**Results for crystals of two elements: volume per atom and density**

Below are 15 crystals of two elements with their volume per atom and density, as calculated in VASP 6.6.1 with PBEsol+SOC. The mean atomic mass is not a calculated result. It follows directly from the formula.

```
crystal             volume per atom (Å³)  density (g/cm³)  mean atomic mass (u)
CuIr (WC type)                     13.07             16.2                127.88
TaC (rock salt)                    10.98             14.6                 96.48
Ag3Pd (Cu3Au type)                 16.01             11.1                107.51
CdPd (CsCl type)                   16.64             10.9                109.41
HfO2 (P4_2/nmc)                    10.80             10.8                 70.16
TiRu (CsCl type)                   14.11              8.8                 74.47
NbN (WC type)                      10.84              8.2                 53.46
HfSe2 (P4_2/nmc)                   22.88              8.1                112.14
ScRu (CsCl type)                   15.91              7.6                 73.01
InTe (rock salt)                   29.28              6.9                121.21
HfS2 (P4_2/nmc)                    19.65              6.8                 80.87
SnTe (rock salt)                   31.11              6.6                123.16
ZnSe (zinc blende)                 22.43              5.3                 72.18
InP (zinc blende)                  25.37              4.8                 72.90
AlSb (zinc blende)                 29.35              4.2                 74.37
```

The density ranges from 4.2 g/cm³ for AlSb up to 16.2 g/cm³ for CuIr. There is a rough trend that the volume per atom is smaller where the density is higher. Ag3Pd and NbN do not follow this. The density of Ag3Pd is higher (11.1 g/cm³ versus 8.2 g/cm³), but its volume per atom of 16.01 Å³ is larger than the 10.84 Å³ of NbN. Why is Ag3Pd denser than NbN when it has more volume per atom? Its atoms are heavier on average, at 107.51 u against 53.46 u, and that is enough to make up for the extra volume. The density shows no steady trend as we step down the group: HfO2 10.8 g/cm³, HfS2 6.8 g/cm³, HfSe2 8.1 g/cm³. Compare InTe and HfS2. Their densities are close, 6.9 g/cm³ and 6.8 g/cm³, while their volumes per atom are clearly apart, 29.28 Å³ and 19.65 Å³.